## Table of product of resistivity and mean free path and formation energy for crystals that contain tantalum

For 10 crystals that contain tantalum, the table gives the product of resistivity and mean free path and formation energy as calculated with PBEsol in Quantum ESPRESSO 7.5. The column of mean atomic mass is derived from the formula rather than calculated.

```
crystal,structure,resistivity × mean free path (×10⁻¹⁶ Ω m²),formation energy (eV/atom),mean atomic mass (u)
TiTaMo2,Cmm2,6.7,-0.04,105
TiTa2Al,P4/mmm,8.3,-0.06,109
Ta2Mo,Fmmm,5.7,-0.07,153
TaMo3,Cmmm,8.4,-0.07,117
TaAlCoNi,P4mm,9.2,-0.42,81
TaNbMoC2,R3m,8.7,-0.50,79
TaVCN,Pmm2,9.2,-0.74,64
Ta2MoCN2,Amm2,21.9,-0.89,83
TaNbN,P3m1,10.2,-0.97,96
Zr2TaC2N,P3m1,11.3,-1.14,67
```

In the table, the largest product of resistivity and mean free path belongs to Ta2MoCN2 (21.9 ×10⁻¹⁶ Ω m²) and the smallest product of resistivity and mean free path to Ta2Mo (5.7 ×10⁻¹⁶ Ω m²). As a tendency, crystals whose formation energy is higher have a smaller product of resistivity and mean free path.

A counterexample is TiTa2Al, whose formation energy of -0.06 eV/atom is higher than the -0.07 eV/atom of Ta2Mo, while its product of resistivity and mean free path, 8.3 ×10⁻¹⁶ Ω m², is larger than the 5.7 ×10⁻¹⁶ Ω m² found for Ta2Mo. Among the crystals, 4 contain nitrogen. Their mean product of resistivity and mean free path is 13.1 ×10⁻¹⁶ Ω m², that of the others 7.8 ×10⁻¹⁶ Ω m².